# Computed elastic constant C44, Debye temperature and elastic constant C13 for crystals of space group P-6m2

The table brings together 9 crystals of space group P-6m2 and their elastic constant C44, Debye temperature and elastic constant C13, every figure the result of a calculation with MACE-MPA-0, run in MACE.

```
crystal    C44 (GPa)  elastic Debye temperature (K)  C13 (GPa)
BaLiBi             8                            155       13.2
LiAl7             10                            341       45.4
Ni4Te3Se          20                            231       68.9
Mn6CoMo           34                            340       71.4
Fe2SbSe           53                            289       59.9
Mn4AlGaC2         78                            534       68.8
TaCo6W            90                            432      151.6
ZrHf5N6          126                            501      145.3
Mo2AsP           142                            528      159.5
```

Mn4AlGaC2 has the highest Debye temperature in the table, 534 K, and BaLiBi the lowest Debye temperature, 155 K. As a loose trend, the Debye temperature is higher in those crystals whose elastic constant C44 is higher. The comparison of Fe2SbSe with LiAl7 goes against the trend. With 53 GPa to 10 GPa, Fe2SbSe has the higher elastic constant C44, but with 289 K to 341 K, its Debye temperature is the lower of the two.